# Table of Fermi velocity, band gap and density for crystals of space group Cmcm

The table lists Fermi velocity, band gap and density for 10 crystals of space group Cmcm, calculated with r2SCAN in VASP.

```
crystal,mean Fermi velocity (×10⁵ m/s),band gap (eV),density (g/cm³)
WB,7.0,0.000,15.6
NiP,6.9,0.000,6.1
ReB,6.1,0.000,16.2
LaPt,5.6,0.000,11.0
MoP,5.3,0.000,7.5
HfPt,4.5,0.000,16.7
Pt,4.5,0.000,20.9
Pd,3.4,0.000,11.3
CoB,3.3,0.000,7.6
MgHf,2.7,0.000,7.7
```

Between density and Fermi velocity there is no evident correlation here. MoP and CoB have nearly the same density (7.5 g/cm³ and 7.6 g/cm³), but their Fermi velocity differs clearly: 5.3 ×10⁵ m/s and 3.3 ×10⁵ m/s.